Here we turn to 10 films that contain silver. Their work function and density of states near the Fermi level, as listed in the table, come from calculations with PBEsol performed in CP2K 2026.2.

\begin{tabular}{lrrrr}
\hline
crystal & crystal structure & film & work function (eV) & DOS within 0.2 eV of the Fermi level (states/eV per atom) \\
\hline
Li2AgP(0001) & P6\_3/mmc & 7.6 Å & 2.027 & 0.1 \\
Y2Nb2AgPd(110) & – & 9 Å, Ag at the surface & 3.493 & 1.2 \\
LuYAgOs(110) & F-43m & 9.7 Å & 3.624 & 0.7 \\
NiAg2Sn(100) & Pmn2\_1 & 9.1 Å & 4.589 & 0.5 \\
CoAgAs4(010) & P2\_1/c & 12.0 Å & 4.616 & 0.4 \\
Cd2Ag4Pd21(10-11) & – & 11 Å, Cd at the surface & 4.674 & 1.3 \\
Ag2Pd7(10-11) & – & 11 Å, Ag at the surface & 4.925 & 1.5 \\
Ag3Pd(311) & – & 10 Å, Pd at the surface & 4.943 & 0.4 \\
Ag3Pt(311) & – & 10 Å, Pt at the surface & 5.548 & 0.5 \\
AgO(101) & P4\_2/mmc & 5.6 Å & 5.809 & 0.5 \\
\hline
\end{tabular}

At the upper end of the work function values stands AgO(101) with 5.809 eV. The lower end is held by Li2AgP(0001), with 2.027 eV. Ordering the crystals by density of states near the Fermi level does not bring any clear order into their values of work function.